## The volume per atom, density and formation energy of crystals of space group P4mm

In this example, SIESTA 5.4.2 and WC were used to calculate the volume per atom, density and formation energy for 11 crystals of space group P4mm, and the results are collected in the table below. Strictly speaking, the mean atomic mass is not a result of these calculations but a value that follows from the formula.

| crystal | volume per atom (Å³) | density (g/cm³) | formation energy (eV/atom) | mean atomic mass (u) |
|---|---|---|---|---|
| Cu3Te2 | 18.93 | 7.822 | 0.06 | 89.17 |
| Cu3Se2 | 16.29 | 7.105 | -0.04 | 69.72 |
| Cu3S2 | 14.70 | 5.757 | -0.18 | 50.95 |
| Li2Mg2CS | 16.11 | 1.830 | -0.31 | 17.76 |
| TiAlNiCu | 12.90 | 6.343 | -0.38 | 49.27 |
| Ca2LaGeP | 31.58 | 3.393 | -0.48 | 64.53 |
| Ni2Pd2SiGe | 13.01 | 9.165 | -0.57 | 71.82 |
| TaAlRhRu | 14.52 | 11.779 | -0.68 | 102.98 |
| TiAlNiRu | 13.22 | 7.365 | -0.68 | 58.65 |
| BaTiSe3 | 25.15 | 5.574 | -1.57 | 84.42 |
| SrCaTi2O6 | 11.69 | 4.539 | -3.35 | 31.94 |

One trend stands out: when the density is higher, the mean atomic mass is in most cases higher too. Not every pair follows it. Compare TiAlNiRu and BaTiSe3: the density of TiAlNiRu is 7.365 g/cm³, that of BaTiSe3 is 5.574 g/cm³, but for the mean atomic mass we find 58.65 u for TiAlNiRu and 84.42 u for BaTiSe3, so the mean atomic mass of TiAlNiRu is lower. The atoms of BaTiSe3 are heavier, yet BaTiSe3 is the less dense of the two. The reason is that they take up more room: 25.15 Å³ per atom against 13.22 Å³ for TiAlNiRu. Density is mean atomic mass divided by volume per atom, so the extra volume more than makes up for the extra mass. For a further exception, take TiAlNiCu and Ca2LaGeP. You would expect TiAlNiCu, with the higher density of 6.343 g/cm³ against 3.393 g/cm³, to follow the trend. Its mean atomic mass, however, is lower: 49.27 u for TiAlNiCu compared with 64.53 u for Ca2LaGeP. Since density is mean atomic mass divided by volume per atom, heavier atoms can be outweighed by a larger volume. That is what happens for Ca2LaGeP: its volume per atom is 31.58 Å³, against 12.90 Å³ for TiAlNiCu, so it ends up less dense despite its heavier atoms.